Films that contain ruthenium compared by mean nearest-neighbour distance and work function

Below are 12 films that contain ruthenium with their mean nearest-neighbour distance and work function, all calculated with PBEsol using the unnamed plane-wave code.

| crystal | crystal structure | film | mean nearest-neighbour distance (Å) | work function (eV) |
|---|---|---|---|---|
| TiAl5Ru6(010) | Cmmm | 6.3 Å | 2.5613 | 4.8 |
| TiAlRu2(110) | P4/mmm | 10.7 Å | 2.5700 | 4.7 |
| BaRu2O6(11-20) | P-31m | 7.9 Å | 1.9247 | 5.0 |
| YRu2P2(100) | I4/mmm | 10.0 Å | 2.4306 | 4.3 |
| Co3Ru2Si5(110) | P4/mmm | 6.1 Å | 2.3650 | 4.9 |
| RuB2(100) | Pmmn | 8.5 Å | 1.8819 | 5.1 |
| Ti2IrRuSi4(100) | – | 8 Å, Ru at the surface | 2.4151 | 4.8 |
| LiIn2Ru(110) | Heusler | 9.1 Å | 2.7356 | 4.3 |
| RuPSe(010) | P2_1/c | 8.9 Å | 2.3119 | 4.8 |
| NiRu(110) | P4/mmm | 9.0 Å | 2.4947 | 5.0 |
| RuP3(001) | P-1 | 10.9 Å | 2.2140 | 5.1 |
| Al3NiRu(100) | I4mm | 6.1 Å | 2.4369 | 4.0 |

LiIn2Ru(110) has the largest mean nearest-neighbour distance in the table, 2.7356 Å. RuB2(100) has the smallest mean nearest-neighbour distance, 1.8819 Å. Crystals with a larger work function mostly have a smaller mean nearest-neighbour distance. An exception: NiRu(110) has a larger work function than RuPSe(010) (5.0 eV against 4.8 eV), and still its mean nearest-neighbour distance of 2.4947 Å is larger than that of RuPSe(010), 2.3119 Å.